### Band gaps of crystals that contain gallium

9 crystals that contain gallium with their band gaps, calculated with LDA in SIESTA 5.4.2. Geometries come from a relaxation with r2SCAN. Unlike the other columns, mean atomic mass follows directly from the formula.

| crystal | mean atomic mass (u) | band gap (eV) |
|---|---|---|
| YSc4Al4GaN10 (C2) | 29 | 0.90 |
| Y2ScGaO6 (R3) | 39 | 4.07 |
| Al5Ga3As4P4 (Cm) | 48 | 0.42 |
| AlGaInP3 (P6_3mc) | 51 | 0.92 |
| GaFe6Si (R-3m) | 54 | 0.00 |
| MnGa4 (Im-3m) | 67 | 0.00 |
| Ga2SbP (Pm) | 73 | 0.21 |
| Ga2SbAs (Pmm2) | 84 | 0.00 |
| AlGa2Sb3 (Pm) | 89 | 0.22 |

Mostly, a crystal with a higher mean atomic mass has a smaller band gap. An exception is AlGa2Sb3: its mean atomic mass is higher than that of GaFe6Si (89 u against 54 u), yet its band gap is larger (0.22 eV against 0.00 eV).

As is usual for LDA, the band gaps here are likely smaller than measured.